This table collects the bulk modulus, maximum zone-centre phonon frequency without LO shift and lattice parameter c of 16 crystals of space group I-42m that contain tellurium. The values come from MACE-MPA-0 calculations carried out in MACE 0.3.16.

```
crystal     bulk modulus (GPa)  max. phonon at Γ, no LO shift (cm⁻¹)   c (Å)
AlNi2AgTe4               55.69                                   278  11.749
Cu3PTe4                  48.19                                   258  11.753
AlCu2AgTe4               45.42                                   281  12.090
Zn2AlAgTe4               41.14                                   286  12.323
Zn2GaAgTe4               40.65                                   191  12.363
Cu3BiTe4                 39.95                                   162  12.427
Al2CuAgTe4               43.34                                   295  12.601
Mg2GaCuTe4               41.16                                   254  12.642
Mn2GaAgTe4               38.43                                   179  12.675
Mn2InCuTe4               40.23                                   173  12.742
NaMn2InTe4               31.39                                   171  12.748
ZnAu2SnTe4               39.64                                   155  12.765
GaAgHg2Te4               34.85                                   165  12.818
LiMn2InTe4               30.39                                   331  12.901
Ca2AlAgTe4               32.26                                   260  13.233
Ca2GaAgTe4               30.18                                   179  13.293
```

The lattice parameter c and the bulk modulus broadly move in opposite directions across the table. The trend does not hold for Al2CuAgTe4 against Zn2AlAgTe4. Although Al2CuAgTe4 has a larger lattice parameter c, 12.601 Å compared with 12.323 Å, its bulk modulus of 43.34 GPa is higher than the 41.14 GPa of Zn2AlAgTe4.